For 12 crystals of space group C2 that contain tin the calculated density and band gap are given below. The calculations used PBEsol and were run in GPAW.

```
crystal,density (g/cm³),band gap (eV)
Si2GeSnO8,3.42,3.4
Si2SnO6,3.54,3.4
TiSn2O6,5.51,2.8
MgGe2SnO7,4.91,2.6
ZnGe2SnO7,5.41,2.0
Si2GeSn3N8,5.75,1.1
GeSnTe2S2,4.64,0.4
SiGe4Sn,5.64,0.3
Mg2Ag4GeSnSe8,5.21,0.3
In4NiAuSn4,8.59,0.0
Cd2CuAg3Sn2Se8,5.84,0.0
In4AgAuSn4,8.43,0.0
```

The highest density in the table belongs to In4NiAuSn4 (8.59 g/cm³), the lowest to Si2GeSnO8 (3.42 g/cm³). On the whole, the density falls as the band gap rises: where the band gap is larger, the density is mostly lower. The tendency does not hold for TiSn2O6 and GeSnTe2S2. Although TiSn2O6 has the larger band gap, 2.8 eV compared with 0.4 eV, its density of 5.51 g/cm³ is higher than the 4.64 g/cm³ of GeSnTe2S2. Comparing Si2GeSn3N8 with Mg2Ag4GeSnSe8 gives one more exception. The density of Si2GeSn3N8 is higher than that of Mg2Ag4GeSnSe8 (5.75 g/cm³ and 5.21 g/cm³), even though Si2GeSn3N8 has the larger band gap (1.1 eV and 0.3 eV).

Band gaps calculated with PBEsol are usually smaller than measured ones. It should be kept in mind that calculations like these do not show which of the crystals can be made. Some have so far been described only on paper.